## Results for films with (100) faces that contain tin: mean nearest-neighbour distance and surface energy

For 17 films with (100) faces that contain tin, mean nearest-neighbour distance and surface energy were calculated with PET-MAD-S 1.6 using UPET. The results are given below.

\begin{tabular}{lrrrr}
\hline
crystal & crystal structure & film & mean nearest-neighbour distance (Å) & surface energy (J/m²) \\
\hline
SnPb2Se3(100) & Immm & 4.3 Å & 2.7785 & 0.20 \\
SnPb4Se5(100) & I4/mmm & 4.4 Å & 2.8123 & 0.21 \\
SnSb(100) & P4/mmm & 18.6 Å & 2.9141 & 0.28 \\
AuSn4(100) & Ccce & 6.6 Å & 2.7196 & 0.34 \\
Sn(100) & Imma & 14.4 Å & 3.0108 & 0.39 \\
Au9HgSn2(100) & C2 & 13.2 Å & 2.8134 & 0.55 \\
Ag3Sn(100) & Pmmn & 4.9 Å & 2.9327 & 0.68 \\
BeAg2SnS4(100) & I-4 & 11.3 Å & 2.2246 & 0.78 \\
Cu2AgSn(100) & Pmmn & 4.4 Å & 2.6252 & 0.90 \\
LaCu2Sn2(100) & P4/nmm & 6.8 Å & 2.7301 & 1.04 \\
Pd2GeSn(100) & Pmn2\_1 & 5.3 Å & 2.5343 & 1.09 \\
RuSn2(100) & I4/mcm & 12.7 Å & 2.6945 & 1.11 \\
Si4SnC(100) & Imm2 & 7.1 Å & 2.1434 & 1.13 \\
ZnSnN2(100) & Pca2\_1 & 5.9 Å & 1.9413 & 1.26 \\
Si2GeSnC2(100) & I-4m2 & 5.2 Å & 2.0037 & 1.55 \\
Sc2Ni2Sn(100) & P4/mbm & 10.5 Å & 2.5841 & 1.62 \\
SnSiO4(100) & Pmn2\_1 & 7.4 Å & 1.8142 & 1.64 \\
\hline
\end{tabular}

The largest value of mean nearest-neighbour distance is found for Sn(100), the smallest for SnSiO4(100). The two values are 3.0108 Å and 1.8142 Å. A higher surface energy is mostly accompanied by a smaller mean nearest-neighbour distance.

Sn(100) and SnPb2Se3(100) deviate from this tendency. Sn(100) has the higher surface energy of the two (0.39 J/m² against 0.20 J/m²), yet its mean nearest-neighbour distance is larger than that of SnPb2Se3(100) (3.0108 Å against 2.7785 Å). Sc2Ni2Sn(100) and SnSiO4(100) have nearly the same surface energy (1.62 J/m² and 1.64 J/m²) but clearly different mean nearest-neighbour distances (2.5841 Å and 1.8142 Å).